Density of states near the Fermi level and mean nearest-neighbour distance of films that contain copper: calculated values

We calculated the density of states near the Fermi level and mean nearest-neighbour distance of 12 films that contain copper with PBEsol, running VASP 6.6.1, and the values are set out in the table below.

```
crystal	crystal structure	film	DOS within 0.2 eV of the Fermi level (states/eV per atom)	mean nearest-neighbour distance (Å)
YCu(110)	CsCl type	9.7 Å	0.828	2.8009
CuAg3(10-10)	–	10 Å, Cu at the surface	0.297	2.6890
AlCuAg(010)	Imm2	4.8 Å	0.401	2.5568
Hf2NiCu(010)	Amm2	4.8 Å	0.946	2.5486
Cu3Pd(001)	–	14 Å, Pd at the surface	0.463	2.5157
Cu2Ag(10-10)	P-3m1	4.7 Å	0.388	2.4789
NiCu6(001)	–	8 Å, Cu at the surface	0.431	2.4617
Al4Cu3Pt2(110)	–	12 Å, Pt at the surface	0.319	2.4388
Ni3Cu4(100)	C2/m	12.3 Å	0.938	2.4341
AlNiCu(110)	I4mm	6.2 Å	0.425	2.4196
HfCu2P2(0001)	P-3m1	18.2 Å	0.150	2.3239
NiCuSe2S2(110)	P2/m	5.8 Å	0.604	2.2609
```

The values of the density of states near the Fermi level were scattered without a clear pattern when set against the mean nearest-neighbour distance. For the 5 crystals that contain nickel, the mean density of states near the Fermi level was 0.669 states/eV per atom. For the rest of the table it was 0.407 states/eV per atom.